Computed band gap and formation energy of crystals that contain indium

This table holds band gap and formation energy of 10 crystals that contain indium. None of it is measured. I calculated everything with vdW-DF-C09 in SIESTA 5.4.2. The mean atomic mass is not computed. I derived it from the formula.

| crystal | structure | mean atomic mass (u) | band gap (eV) | formation energy (eV/atom) |
|---|---|---|---|---|
| In2Se3 | R-3m | 93.31 | 0.0 | -0.5313 |
| ZrGaIn7Se7 | P3m1 | 94.84 | 0.0 | -0.3931 |
| Ga2InCu | P4/mmm | 79.45 | 0.0 | 0.1422 |
| In2Cu3Sb | Amm2 | 90.34 | 0.0 | 0.1854 |
| InCuAu2 | P4/mmm | 143.08 | 0.0 | -0.0760 |
| InSb3Se6 | R3m | 95.39 | 0.2 | -0.3627 |
| AlGaIn3N5 | Cm | 51.12 | 0.4 | -0.5613 |
| GaInTe5 | I-4 | 117.51 | 0.7 | -0.2014 |
| NbInSi2O8 | I-4m2 | 32.66 | 2.8 | -2.5974 |
| InF3 | R-3c | 42.95 | 3.8 | -2.5343 |

A higher formation energy tends to go with a smaller band gap, though not in every case. Compare GaInTe5 and In2Se3. The formation energy of GaInTe5 is higher (-0.2014 eV/atom against -0.5313 eV/atom), but its band gap, 0.7 eV, is larger than that of In2Se3, 0.0 eV.